### Computed density of states near the Fermi level and mean nearest-neighbour distance of crystals that contain titanium

The density of states near the Fermi level and mean nearest-neighbour distance of 18 crystals that contain titanium were calculated with r2SCAN in the unnamed plane-wave code and are listed below. The column of mean atomic mass is derived from the formula alone.

```
crystal               mean atomic mass (u)  DOS within 0.2 eV of the Fermi level (states/eV per atom)  mean nearest-neighbour distance (Å)
Ti2TaW5 (I4/mmm)                     149.5                                                       1.03                                 2.75
TiTa3Ru2 (P4/mmm)                    132.1                                                       0.61                                 2.75
TiMo8 (I4/mmm)                        90.6                                                       0.49                                 2.71
TiNb (CsCl type)                      70.4                                                       1.95                                 2.82
TiZn3 (Fm-3m)                         61.0                                                       0.45                                 2.65
ZrTi2WSi4 (I-4m2)                     60.4                                                       0.52                                 2.54
Ti2Ni (antifluorite)                  51.5                                                       1.58                                 2.52
ZrTiC (R3m)                           50.4                                                       0.57                                 2.18
LaTiAl4 (P6/mmm)                      49.1                                                       0.57                                 2.76
Ti3Al2Mo (P-3m1)                      48.9                                                       0.40                                 2.69
HfTi3N4 (C2/m)                        47.3                                                       0.41                                 2.11
HfTi3N4 (I4/mmm)                      47.3                                                       0.41                                 2.15
HfTi3N4 (P-6m2)                       47.3                                                       0.33                                 2.15
TiNiSi (P-62m)                        44.9                                                       0.58                                 2.38
SrZrTi2O6 (P4/mmm)                    37.1                                                       0.49                                 2.07
TiP2 (P6/mmm)                         36.6                                                       0.91                                 2.50
TiSi2 (Immm)                          34.7                                                       0.41                                 2.62
Ti3CN2 (P-3m1)                        30.6                                                       0.38                                 2.12
```

The mean atomic mass tends to be higher where the mean nearest-neighbour distance is larger. Counterexample: TiSi2 and ZrTiC. Mean nearest-neighbour distance: 2.62 Å and 2.18 Å. Mean atomic mass: 34.7 u and 50.4 u. So TiSi2 has the larger mean nearest-neighbour distance and yet the lower mean atomic mass. The mean nearest-neighbour distance is largest for TiNb (2.82 Å) and smallest for SrZrTi2O6 (2.07 Å). Though TiTa3Ru2 and LaTiAl4 differ little in mean nearest-neighbour distance (2.75 Å against 2.76 Å), their mean atomic masses differ clearly (132.1 u against 49.1 u).